Using SIESTA 5.4.2 with vdW-DF-cx, the effective electron mass and volume per atom were calculated for 14 crystals that contain tellurium, and the results are collected in the table below.

```
crystal,structure,electron mass (mₑ),volume per atom (Å³)
Ge2PbTe3,Immm,0.10,29.380
Mg2Cd3Hg3Te8,P222,0.05,34.908
MgBe3Te2S2,R3m,0.41,20.538
Be3CdTe2S2,R3m,0.27,21.043
Mg2GaCuTe4,I-42m,0.12,30.721
Mg2ZnHgTe4,Cm,0.10,33.240
MgZn3Te4,P3m1,0.10,30.685
Ga2TeSe,P-3m1,0.08,27.612
Ca2GaCuTe4,I-42m,0.17,34.472
Ca2MgTe3,Cc,0.28,40.271
Cd2TeSe,Cm,0.06,31.096
Zn3Cd3Te2Se2S2,Pc,0.09,26.494
Mg2ZnCdTe4,Cm,0.11,33.346
ScGe2SbTe5,P3m1,0.27,29.279
```

The largest volume per atom is found for Ca2MgTe3 and the smallest for MgBe3Te2S2, with values of 40.271 Å³ and 20.538 Å³. In this table, there is no clear relation between the volume per atom and the effective electron mass. With 29.380 Å³ and 29.279 Å³, Ge2PbTe3 and ScGe2SbTe5 are very close in volume per atom. Their effective electron mass, however, is 0.10 mₑ for Ge2PbTe3 and 0.27 mₑ for ScGe2SbTe5.